### Calculated elastic constant C44 and mean nearest-neighbour distance of crystals that contain tungsten

The table below lists the elastic constant C44 and mean nearest-neighbour distance of 6 crystals that contain tungsten, all calculated at the PET-OMat-S level with UPET.

| crystal | C44 (GPa) | mean nearest-neighbour distance (Å) |
|---|---|---|
| K2NaWF6 (Fm-3m) | 13.44 | 2.3199 |
| ZrWSiN (R3m) | 21.65 | 2.2920 |
| TiWSN (P-6m2) | 66.80 | 2.2321 |
| Co3W3SiGe2 (P-62m) | 125.06 | 2.3988 |
| Ti5W3 (Im-3m) | 35.06 | 2.7648 |
| Cu5W (P6_322) | 28.97 | 2.5861 |

Knowing the mean nearest-neighbour distance of a crystal in this set would tell one little about its elastic constant C44. No crystal in the table exceeds Ti5W3 in mean nearest-neighbour distance (2.7648 Å), and none falls below TiWSN (2.2321 Å).